# Calculated maximum shift of a host atom and gap between filled and empty levels for oxygen vacancies in crystals that contain oxygen

The values in this table are maximum shift of a host atom and gap between filled and empty levels for 12 oxygen vacancies in crystals that contain oxygen, calculated in VASP at the PBE level.

```
crystal        crystal structure                                                     defect  max. shift of a host atom (Å)  gap between filled and empty levels (eV)
GeSnO4                      Cmmm        O vacancy (next to 2 Ge and 1 Sn), cell of 23 atoms                          0.770                                       1.4
SiGeSn2O8                   Immm  O vacancy (next to 1 Ge, 1 Si and 1 Sn), cell of 23 atoms                          0.725                                       1.6
SiGeO4                  P2_12_12        O vacancy (next to 1 Ge and 2 Si), cell of 23 atoms                          0.516                                       2.7
Hf2SiSnO8                   Cmm2                  O vacancy (site 4 of 4), cell of 23 atoms                          0.443                                       1.8
AlGa3O6                       R3                  O vacancy (site 1 of 2), cell of 39 atoms                          0.350                                       2.5
Zn5CdO6                     P3m1                  O vacancy (site 5 of 6), cell of 35 atoms                          0.299                                       0.1
Hf4Si2GeSnO16              P-4m2                  O vacancy (site 1 of 4), cell of 23 atoms                          0.248                                       1.5
SiSn3O8                      R-3                 O vacancy (next to 3 Sn), cell of 23 atoms                          0.240                                       1.1
NaLiTaNbO6                    C2                  O vacancy (site 3 of 3), cell of 29 atoms                          0.237                                       1.1
ZrHf2TiO8                  I-42m                  O vacancy (3-fold site), cell of 23 atoms                          0.195                                       0.6
Mg2SiO4                   spinel                                O vacancy, cell of 27 atoms                          0.082                                       2.4
MgO                    rock salt                                O vacancy, cell of 53 atoms                          0.012                                       2.4
```

At the top end of the maximum shift of a host atom column sits the O vacancy in GeSnO4 with 0.770 Å. At the bottom end sits the O vacancy in MgO with 0.012 Å. I could not see any consistent connection between the gaps between filled and empty levels and the maximum shifts of a host atom in this set. The 4 crystals that contain germanium have a mean maximum shift of a host atom of 0.565 Å, while the rest average 0.232 Å.